## Density of states near the Fermi level, distance to the site's neighbours and change in volume per atom for a set of point defects in crystals that contain molybdenum

For 13 point defects in crystals that contain molybdenum, the density of states near the Fermi level, distance to the site's neighbours and change in volume per atom given here were calculated with GFN1-xTB, using tblite.

| crystal | crystal structure | defect | DOS within 0.4 eV of the Fermi level (states/eV per atom) | mean distance to neighbours (Å) | change in volume (%) |
|---|---|---|---|---|---|
| TaW2MoS8 | P-6m2 | N-doped, cell of 36 atoms | 0.23 | 1.995 | −0.7 |
| TaMo3Se8 | P-6m2 | Br-doped, cell of 36 atoms | 0.39 | 2.983 | 1.1 |
| NbW2MoS8 | P3m1 | Bi-doped, cell of 36 atoms | 0.33 | 2.645 | 3.8 |
| NbMoS4 | P-6m2 | Sc-doped, cell of 24 atoms | 0.38 | 2.476 | 0.3 |
| InMo6Se8 | R-3 | B-doped, cell of 30 atoms | 0.72 | 2.253 | −1.5 |
| TiMoS4 | P-6m2 | Nb-doped, cell of 24 atoms | 0.69 | 2.438 | −2.6 |
| NbWMo2S8 | P-6m2 | Sc-doped, cell of 48 atoms | 0.42 | 2.446 | 0.2 |
| TaWMo2Se8 | Pmm2 | Sb-doped, cell of 24 atoms | 0.39 | 2.863 | −3.0 |
| TaMo3S8 | P-6m2 | P-doped, cell of 36 atoms | 0.36 | 2.532 | −1.0 |
| Mo6SnS8 | R-3 | 6.25% Se | 0.60 | 2.600 | 0.8 |
| NbWMo2Se8 | P3m1 | 16.7% Al | 0.50 | 2.539 | 1.3 |
| NbMo3Se8 | Pmm2 | Cl-doped, cell of 24 atoms | 0.40 | 2.623 | −0.9 |
| NbMo3S8 | Pmm2 | Sb-doped, cell of 24 atoms | 0.38 | 2.774 | −2.3 |

With 2.983 Å, Br-doped TaMo3Se8 shows the largest distance to the site's neighbours of the set, while N-doped TaW2MoS8, with 1.995 Å, shows the smallest. The density of states near the Fermi level does not appear to follow the distance to the site's neighbours in any systematic way for the crystals listed here.